We calculate the density, formation energy and volume per atom of 14 crystals that contain rhenium. We use r2SCAN and run the calculations in the unnamed plane-wave code. The table below shows the results. The mean atomic mass is not a calculated result. It follows from the formula alone.

```
crystal     structure  density (g/cm³)  formation energy (eV/atom)  volume per atom (Å³)  mean atomic mass (u)
ReW3             P2/m            19.61                        0.04                15.620                184.43
ReW6Mo           P2/m            18.27                        0.02                15.735                173.15
GaRe3           Pm-3n            17.88                        0.23                14.588                157.09
Zr3TiRe8         P3m1            14.69                       -0.37                17.065                150.93
Re3N            P-6m2            19.47                       -0.10                12.212                143.16
Re2SiGe          P2_1            13.90                       -0.05                14.134                118.28
ScNb3Re2         Imm2            10.68                       -0.18                18.041                116.02
TaRe3Te4S4        R3m             8.53                       -0.55                22.346                114.85
Re3MoTe4S4        R3m             8.18                       -0.52                21.887                107.77
TiRe3Te4S4        R3m             7.67                       -0.60                22.452                103.76
Sr2MgReS6        I4/m             4.43                       -1.28                21.684                 57.81
ReMoO6           P4mm             5.83                       -1.90                13.470                 47.27
ReMoO6         P6/mmm             5.36                       -1.85                14.643                 47.27
Sr2LiReO6       Fm-3m             6.38                       -2.57                12.082                 46.44
```

Crystals with a higher formation energy mostly have a higher mean atomic mass as well. An exception is Re2SiGe against Zr3TiRe8. Its formation energy is higher (-0.05 eV/atom against -0.37 eV/atom), yet its mean atomic mass is lower (118.28 u against 150.93 u). Sr2LiReO6 shows the lowest formation energy, -2.57 eV/atom. GaRe3 shows the highest, 0.23 eV/atom.